**Table of density, mean nearest-neighbour distance and band gap for crystals that contain indium**

The table lists the density, mean nearest-neighbour distance and band gap of 7 crystals that contain indium, calculated with r2SCAN in the unnamed code.

```
crystal	structure	density (g/cm³)	mean nearest-neighbour distance (Å)	band gap (eV)
Ti3In	Cu3Au type	6.0	2.937	0.0
InAg3	P-3m1	9.6	2.917	0.0
AlGaIn2Sb4	P3m1	5.2	2.726	0.0
Y2InN3	P4/mmm	6.6	2.379	0.6
Sc2InN3	I4/mmm	5.8	2.230	0.9
Sr2NbInO6	P4/mmm	5.8	2.148	0.5
Ga2InN3	I-4m2	6.5	1.992	1.0
```

The mean nearest-neighbour distance ranges from 1.992 Å for Ga2InN3 to 2.937 Å for Ti3In. As a rule, where the band gap is larger, the mean nearest-neighbour distance is smaller. Compare Y2InN3 with Sr2NbInO6: band gap 0.6 eV against 0.5 eV, mean nearest-neighbour distance 2.379 Å against 2.148 Å. The band gap of Y2InN3 is larger, and still its mean nearest-neighbour distance is larger.